Computed volume per atom and maximum atomic spin moment for a set of crystals that contain fluorine

Calculations with PBE+U in VASP supply the volume per atom and maximum atomic spin moment of the 11 crystals that contain fluorine shown below. The values of mean atomic mass are taken from the formula of each crystal and were not calculated.

```
crystal     structure  volume per atom (Å³)  max. spin moment of an atom (μB)  mean atomic mass (u)
VMnTlF6          P321                 15.23                              4.68                    47
V2MnAg2F14       C2/m                 13.97                              4.62                    34
Mn3O2F4      P4_2/mnm                 12.45                              4.62                    30
MnNiAg2F7        Imma                 13.83                              3.89                    42
K2TiFe3F12       C2/m                 16.74                              3.78                    29
CsKCoF5          Cmcm                 19.90                              3.20                    41
CoNiAg2F7        C2/m                 13.35                              3.07                    42
ZnNiF5         P2_1/c                 12.23                              2.30                    31
VCdCuF6         P-31c                 13.87                              1.99                    38
BaVCuF7            C2                 13.90                              1.87                    38
NaHf2NiF11       C2/m                 14.29                              1.86                    43
```

The largest maximum atomic spin moment in the table belongs to VMnTlF6 (4.68 μB). The smallest is that of NaHf2NiF11 (1.86 μB). No clear relation between the maximum atomic spin moment and the volume per atom can be discerned in this table. Of the crystals listed, 4 contain manganese. Their mean maximum atomic spin moment is 4.45 μB, compared with 2.58 μB for the others.